## Table of lattice parameter a and density for crystals of space group R32 that contain molybdenum

The table below lists the lattice parameter a and density of 6 crystals of space group R32 that contain molybdenum, all calculated with LDA in VASP.

| crystal | a (Å) | density (g/cm³) |
|---|---|---|
| W5Mo3 | 7.06 | 16.110 |
| Ta5Mo3 | 7.27 | 14.759 |
| W2MoN3 | 4.91 | 14.125 |
| Ru5Mo3 | 6.76 | 11.676 |
| Co5Mo3 | 6.31 | 10.277 |
| Nb5Mo3 | 7.37 | 9.261 |

Taken side by side, the lattice parameter a and the density of these crystals scatter without a clear pattern. Nb5Mo3 has the largest lattice parameter a in the table, at 7.37 Å, and W2MoN3 has the smallest lattice parameter a, at 4.91 Å.

Keep in mind that volumes from LDA tend to be slightly smaller than measured ones, which makes the densities slightly too high.